Calculated band gap and mean nearest-neighbour distance of crystals of space group I-4m2 that contain oxygen

Below are 15 crystals of space group I-4m2 that contain oxygen with their band gap and mean nearest-neighbour distance. The values come from PBEsol calculations run in SIESTA 5.4.2.

```
crystal    band gap (eV)  mean nearest-neighbour distance (Å)
NbVO4               0.00                                 1.97
HfNbO4              0.00                                 2.04
Li2CoCuO4           0.00                                 1.94
ZrWO4               0.00                                 2.02
Li2NiCuO4           0.00                                 1.92
CoSbO4              0.00                                 1.93
InSnO4              0.00                                 2.09
Zn2CdO3             0.24                                 2.01
TaFeO4              1.07                                 1.97
SrCu4PbO4           1.33                                 1.96
ZrTiO4              2.23                                 1.98
Li2MgZrO4           3.01                                 2.10
LaScAs2O8           3.11                                 1.83
Hf2TiSiO8           3.72                                 1.78
ZrHfO4              3.94                                 2.06
```

Among these crystals, Li2MgZrO4 has the largest mean nearest-neighbour distance (2.10 Å) and Hf2TiSiO8 the smallest mean nearest-neighbour distance (1.78 Å). The mean nearest-neighbour distance does not follow the band gap in any consistent way here. Band gaps calculated with PBEsol are usually smaller than measured ones. Whether all of these crystals can be made is not answered by such calculations. Some exist only on paper.